### Films with (010) faces: surface energy and mean nearest-neighbour distance

So we have 6 films with (010) faces. For each, the table shows the surface energy and mean nearest-neighbour distance, calculated with PET-OMAD-S. The code was UPET.

```
crystal           crystal structure    film  surface energy (J/m²)  mean nearest-neighbour distance (Å)
Cu2SnS3(010)                     Cc  17.5 Å                   0.44                                 2.28
Sr2ZnWO6(010)                P2_1/c   8.5 Å                   1.12                                 1.97
ZrTiSi2(010)                 P2_1/m   7.4 Å                   2.04                                 2.50
Al2Ga2InAs5(010)               Imm2   8.1 Å                   0.65                                 2.46
Ag2Pd3Sn(010)                  C2/m   4.2 Å                   1.31                                 2.71
LaAu(010)                      Cmcm   5.7 Å                   0.62                                 3.10
```

Sort by the mean nearest-neighbour distance and look at the surface energy. It jumps around. No clear relation. For the mean nearest-neighbour distance, the two ends are LaAu(010) at 3.10 Å and Sr2ZnWO6(010) at 1.97 Å.